Table of net spin moments per atom for crystals of four elements

I calculated the net spin moments per atom of 9 crystals of four elements with r2SCAN, using VASP, and the table lists the results. Before these calculations I relaxed the crystal structures with a different method, PBE+U. I did not calculate the mean atomic mass: it follows from the formula alone.

```
crystal,structure,net moment per atom (μB),mean atomic mass (u)
NaTi2MnF11,C2/m,0.33,25.5
Fe2Pd3Ge4O14,P321,0.17,41.1
BaSr2V2O6,C2/m,0.35,46.4
MnTlNiO4,Imma,0.27,54.6
Cs2Rb2Co2O5,C2/c,0.00,57.7
Zr2CrAg2F14,C2,0.16,37.7
TlNiSnO4,P-3m1,0.00,63.7
RbMnZn3F9,P-6c2,0.36,36.3
Cs2Zn2CoO4,C2/c,0.00,57.7
```

A higher mean atomic mass mostly goes with a smaller net spin moment per atom in this table. BaSr2V2O6 has a higher mean atomic mass than Zr2CrAg2F14 (46.4 u against 37.7 u), yet its net spin moment per atom is larger: 0.35 μB against 0.16 μB. I compared the 3 crystals that contain manganese with the remainder. Their mean net spin moment per atom is 0.32 μB, that of the others 0.11 μB.